Calculated transverse speed of sound, minimum direct gap, electronic permittivity and shear modulus of crystals that contain magnesium

The table lists transverse speed of sound, minimum direct gap, electronic permittivity and shear modulus for 10 crystals that contain magnesium. All values were calculated with PBEsol in the unnamed plane-wave code.

| crystal | transverse speed of sound (km/s) | minimum direct gap (eV) | electronic relative permittivity | shear modulus (GPa) |
|---|---|---|---|---|
| Mg2SiGeO6 (C2/m) | 4.5 | 3.632 | 3.7 | 94.2 |
| MgTa2O6 (C2/m) | 2.6 | 4.488 | 4.2 | 48.3 |
| MgSb2O6 (C2/m) | 2.9 | 1.396 | 4.2 | 46.8 |
| Ca2MgSe3 (Cc) | 1.4 | 2.929 | 4.3 | 6.0 |
| MgZrTiO5 (Cmc2_1) | 4.0 | 3.394 | 4.5 | 64.8 |
| Mg2SiGeN4 (Pc) | 4.9 | 3.608 | 4.7 | 92.9 |
| MgTiO3 (R-3) | 4.8 | 3.652 | 4.8 | 88.9 |
| Mg2SiGeN4 (I-4) | 4.8 | 3.477 | 4.8 | 86.7 |
| MgTi2PbO6 (Pmm2) | 2.0 | 2.853 | 5.4 | 23.2 |
| Mg4Te3S (Cm) | 1.9 | 1.824 | 5.4 | 12.1 |

The shear modulus ranges from 6.0 GPa for Ca2MgSe3 to 94.2 GPa for Mg2SiGeO6. Most pairs of crystals follow one pattern. The one with the higher transverse speed of sound also has the higher shear modulus. An exception is MgTiO3. It has a higher transverse speed of sound than Mg2SiGeO6 (4.8 km/s and 4.5 km/s), yet a lower shear modulus (88.9 GPa and 94.2 GPa). The 3 crystals that contain germanium have a mean shear modulus of 91.3 GPa. The rest average 41.4 GPa.